## Birefringence, static permittivity and refractive index for a set of crystals that contain aluminium

Below are the birefringence, static permittivity and refractive index of 13 crystals that contain aluminium. All values were calculated with PBEsol, using VASP.

```
crystal           birefringence, extraordinary less ordinary index  static relative permittivity  long-wavelength refractive index
AlB5N6 (P31m)                                               0.0184                             8                              2.17
La2AlGaO6 (R-3)                                            -0.0414                            30                              2.18
Al5GaN6 (P3m1)                                              0.0476                             9                              2.18
Al3BN4 (P-43m)                                              0.0000                            10                              2.21
YScAl2O6 (P-3m1)                                           -0.0585                            17                              2.00
GaAl3N4 (Pm-3m)                                             0.0000                            23                              2.41
AlH3 (R-3c)                                                 0.0444                            13                              2.25
ScAl2InN4 (R-3m)                                            0.0263                            29                              2.77
ScAlN2 (R-3m)                                              -0.0234                            31                              2.85
Al2GaN3 (P3m1)                                             -0.0045                             9                              2.23
Al4InN5 (R-3m)                                              0.0590                            23                              2.45
CsAlF4 (P4/mmm)                                            -0.0279                             7                              1.51
AlN (wurtzite)                                              0.0536                             9                              2.14
```

The static permittivity ranges from 7 for CsAlF4 to 31 for ScAlN2. The refractive index and the static permittivity tend to rise together. Compare Al2GaN3 with YScAl2O6: the refractive index is 2.23 and 2.00, so Al2GaN3 has the higher refractive index. The static permittivity of Al2GaN3 (9) is nevertheless lower than that of YScAl2O6 (17). The same deviation also occurs for AlH3 and La2AlGaO6. With 2.25, AlH3 has the higher refractive index of the two (La2AlGaO6: 2.18), yet its static permittivity of 13 is lower than the 30 of La2AlGaO6.